Calculations with r2SCAN in VASP 6.6.1 provided the electron affinity and band gap for the 14 films with (110) faces in the following table. Before these calculations, all structures had been relaxed with LDA.

| crystal | crystal structure | film | electron affinity (eV) | band gap (eV) |
|---|---|---|---|---|
| CsCl(110) | – | 8 Å, Cs at the surface | 0.455 | 5.2 |
| ZrHfO4(110) | I4_1/a | 7.1 Å | 1.903 | 4.0 |
| Na2S(110) | antifluorite | 20.3 Å | 1.845 | 3.0 |
| Ga2S3(110) | Imm2 | 13.7 Å | 3.900 | 2.8 |
| ZnTe(110) | zinc blende | 10.6 Å | 3.260 | 2.0 |
| MgZnO2(110) | P4/mmm | 12.6 Å | 2.491 | 2.0 |
| TiO2(110) | P4_2/mnm | 9.7 Å | 5.989 | 1.8 |
| Sc2InN3(110) | I4/mmm | 6.7 Å | 2.378 | 1.8 |
| ScAlN2(110) | P4/mmm | 12.8 Å | 2.068 | 1.6 |
| Pb5SeS4(110) | I4/mmm | 8.8 Å | 3.353 | 1.0 |
| InSb(110) | – | 11 Å, Sb at the surface | 3.915 | 0.8 |
| B5As2P3(110) | – | 8 Å, As at the surface | 4.754 | 0.7 |
| SnPb2TeSe2(110) | I4/mmm | 12.2 Å | 3.422 | 0.4 |
| PbSe(110) | rock salt | 19.2 Å | 4.100 | 0.3 |

The electron affinity ranges from 0.455 eV for CsCl(110) to 5.989 eV for TiO2(110). Where the electron affinity is larger, the band gap is in most cases smaller. This does not hold for Ga2S3(110) and ScAlN2(110). The electron affinity of Ga2S3(110) is larger (3.900 eV against 2.068 eV), while its band gap is larger (2.8 eV against 1.6 eV). Likewise, the pair of TiO2(110) and SnPb2TeSe2(110) does not follow the pattern, since TiO2(110) has the larger electron affinity (5.989 eV against 3.422 eV) while its band gap (1.8 eV) is larger than that of SnPb2TeSe2(110) (0.4 eV). For Ga2S3(110) and InSb(110), the electron affinity is nearly identical (3.900 eV, 3.915 eV), while the band gap is 2.8 eV and 0.8 eV respectively.